Computed density of states near the Fermi level and outward shift of the neighbours for a set of point defects in crystals that contain gallium

The following table gives 12 point defects in crystals that contain gallium together with their density of states near the Fermi level and outward shift of the neighbours, as obtained from PBE calculations run in VASP.

| crystal | crystal structure | defect | DOS within 0.4 eV of the Fermi level (states/eV per atom) | mean outward shift of neighbours (Å) |
|---|---|---|---|---|
| Al5GaAs5P | P3m1 | P-on-Al antisite (site 2 of 5), cell of 36 atoms | 0.29 | 0.043 |
| Ga4AsPN2 | P3m1 | Ga vacancy (next to 3 As and 1 P), cell of 31 atoms | 0.14 | -0.329 |
| GaAl3As4 | P2/m | Al vacancy (site 1 of 3), cell of 31 atoms | 0.43 | 0.002 |
| LiGa4Ru | P4/mmm | Ga vacancy, cell of 23 atoms | 0.37 | -0.200 |
| GaInBAs3 | P3m1 | In-on-Ga antisite, cell of 24 atoms | 0.07 | 0.116 |
| Ga2SbAs | R3m | As-on-Sb antisite, cell of 28 atoms | 0.04 | -0.133 |
| GaB5PN5 | P3m1 | P vacancy, cell of 47 atoms | 0.07 | -0.115 |
| LuGaFeO4 | R3m | Ga-on-Lu antisite, cell of 28 atoms | 0.38 | -0.129 |
| AlGaAsN | P3m1 | N vacancy (1-fold site), cell of 31 atoms | 0.15 | -0.205 |
| GaIn2As2N | P3m1 | In-on-Ga antisite, cell of 24 atoms | 0.11 | 0.148 |
| Ga4Sb3P | P-43m | Sb vacancy, cell of 31 atoms | 0.17 | -0.302 |
| GaInTe2 | P2/m | In-on-Ga antisite (site 1 of 2), cell of 24 atoms | 0.44 | 0.051 |

There is no obvious tendency connecting outward shift of the neighbours and density of states near the Fermi level in this table, so one cannot be used to guess the other. The 3 crystals that contain indium have a mean outward shift of the neighbours of 0.105 Å, while the rest average -0.152 Å.